The table lists the substitution energy and density of states near the Fermi level of 12 point defects in crystals that contain molybdenum, calculated with PBE+D3(BJ) in VASP.

| crystal | crystal structure | defect | substitution energy (eV) | DOS within 0.4 eV of the Fermi level (states/eV per atom) |
|---|---|---|---|---|
| NbWMo2S8 | Pmm2 | P-doped, cell of 24 atoms | 1.978 | 0.290 |
| Ta2Mo2Te3S5 | Cm | P-doped, cell of 24 atoms | 2.009 | 0.515 |
| TiMoS4 | P-6m2 | Bi-doped, cell of 24 atoms | 1.653 | 0.297 |
| TiMoSe4 | P-6m2 | Bi-doped, cell of 24 atoms | 4.110 | 0.565 |
| TiMoTe2S2 | P3m1 | Ga-doped, cell of 24 atoms | 2.233 | 0.324 |
| NbMoS4 | Pmma | Bi-doped, cell of 24 atoms | 5.525 | 0.408 |
| TaMoSe4 | P-6m2 | I-doped, cell of 24 atoms | 0.656 | 0.401 |
| TiMoSe2S2 | P-6m2 | In-doped, cell of 24 atoms | 3.793 | 0.344 |
| VMoTeS3 | P3m1 | In-doped, cell of 24 atoms | 3.852 | 0.550 |
| ZrMoS4 | Pmmn | Hf-doped, cell of 24 atoms | −0.004 | 0.555 |
| TiReMo2S8 | Pmm2 | Se-doped, cell of 24 atoms | 0.521 | 0.445 |
| TaMoS4 | Pmmn | Se-doped, cell of 24 atoms | 0.579 | 0.433 |

Among the crystals listed, Bi-doped TiMoSe4 has the highest density of states near the Fermi level (0.565 states/eV per atom) and P-doped NbWMo2S8 the lowest (0.290 states/eV per atom). For these crystals, substitution energy and density of states near the Fermi level vary largely independently of one another. In-doped TiMoSe2S2 and In-doped VMoTeS3 have nearly the same substitution energy (3.793 eV and 3.852 eV) but clearly different values of density of states near the Fermi level (0.344 states/eV per atom and 0.550 states/eV per atom). All defects are neutral, and their energies refer to atoms exchanged with the pure elements.